# Maximum shift of a host atom and outward shift of the neighbours of zinc vacancies in crystals that contain oxygen, a worked exercise

For this exercise we take 10 zinc vacancies in crystals that contain oxygen and tabulate their maximum shift of a host atom and outward shift of the neighbours. Every value was calculated with r2SCAN, using the unnamed plane-wave code.

| crystal | crystal structure | defect | max. shift of a host atom (Å) | mean outward shift of neighbours (Å) |
|---|---|---|---|---|
| ZnCdO2 | Cm | Zn vacancy, +3% biaxial strain in the (10-10) plane, cell of 35 atoms | 0.60 | 0.49 |
| MgZn5O6 | Cm | Zn vacancy (site 2 of 5), cell of 35 atoms | 0.58 | 0.28 |
| ScZn3GaO6 | R3m | Zn vacancy (site 3 of 3), cell of 32 atoms | 0.33 | 0.27 |
| Mg2Zn5O7 | R3m | Zn vacancy (site 3 of 5), cell of 41 atoms | 0.24 | 0.22 |
| Mg2ZnCdO4 | P3m1 | Zn vacancy, cell of 31 atoms | 0.20 | 0.18 |
| ZnO | wurtzite | Zn vacancy, cell of 35 atoms | 0.20 | 0.19 |
| MgZn3O4 | P3m1 | Zn vacancy (site 1 of 3), cell of 31 atoms | 0.18 | 0.18 |
| Mg3Zn2O5 | I4/mmm | Zn vacancy, cell of 49 atoms | 0.17 | 0.14 |
| Zn2SiO4 | I-42d | Zn vacancy, cell of 27 atoms | 0.13 | 0.11 |
| MgZnO2 | P3m1 | Zn vacancy (site 1 of 3), cell of 47 atoms | 0.10 | 0.09 |

Of all the crystals listed, the Zn vacancy in ZnCdO2 has the largest maximum shift of a host atom (0.60 Å) and the Zn vacancy in MgZnO2 the smallest (0.10 Å). As a general tendency, where the maximum shift of a host atom is larger, the outward shift of the neighbours is larger too.